## Crystals of space group C222: band gaps

The table lists the band gaps of 7 crystals of space group C222, calculated with LDA in GPAW. Before these calculations, all structures had been relaxed with r2SCAN. Mean atomic masses are taken from the formulas, not from the calculations.

| crystal | band gap (eV) | mean atomic mass (u) |
|---|---|---|
| Al2GaN3 | 3.3 | 27.62 |
| Ga6AsP5 | 1.4 | 54.01 |
| Al6AsP5 | 1.3 | 32.64 |
| In6AsP5 | 0.2 | 76.56 |
| AlGa2In2Sb5 | 0.0 | 100.49 |
| ZrTi3Se8 | 0.0 | 72.22 |
| ZrHfTi2Se8 | 0.0 | 83.10 |

The series Al6AsP5 1.3 eV, Ga6AsP5 1.4 eV, In6AsP5 0.2 eV replaces one element by the next in its group, yet the band gap follows no single direction. Band gap and mean atomic mass tend to move in opposite directions, a larger band gap mostly paired with a lower mean atomic mass. Exceptions exist. For Ga6AsP5, the band gap is 1.4 eV and the mean atomic mass 54.01 u, for Al6AsP5 they are 1.3 eV and 32.64 u, so the band gap of Ga6AsP5 is larger while its mean atomic mass is higher.